**Selected crystals that contain tantalum: calculated band gap and effective electron mass**

The table lists the band gap and effective electron mass of 9 crystals that contain tantalum, calculated with r2SCAN in VASP 6.6.1. Unlike the other columns, the mean atomic mass requires no calculation beyond the formula.

\begin{tabular}{lrrrr}
\hline
crystal & structure & band gap (eV) & electron mass (mₑ) & mean atomic mass (u) \\
\hline
Ba2TaBiO6 & C2/m & 2.833 & 0.5 & 76.06 \\
TaNO & C2/m & 2.617 & 1.2 & 70.32 \\
KTaS3 & R3m & 0.781 & 0.5 & 63.25 \\
Ca2TaBiO6 & Amm2 & 3.483 & 0.8 & 56.61 \\
Ca2TaBiO6 & Fm-3m & 2.301 & 0.6 & 56.61 \\
KTaO3 & R-3 & 5.003 & 2.8 & 53.61 \\
LaY3Ta2Nb2O16 & C2 & 4.176 & 3.3 & 50.39 \\
Li2TaBiO6 & R3 & 2.047 & 0.7 & 49.98 \\
LuTaSiGeO8 & I-4m2 & 3.859 & 1.8 & 48.72 \\
\hline
\end{tabular}

KTaO3 has the largest band gap in the table, 5.003 eV. The smallest is that of KTaS3, 0.781 eV. A larger effective electron mass mostly goes with a larger band gap in these crystals. Counter to this, Li2TaBiO6 combines a larger effective electron mass than Ba2TaBiO6 (0.7 mₑ against 0.5 mₑ) with a smaller band gap (2.047 eV against 2.833 eV).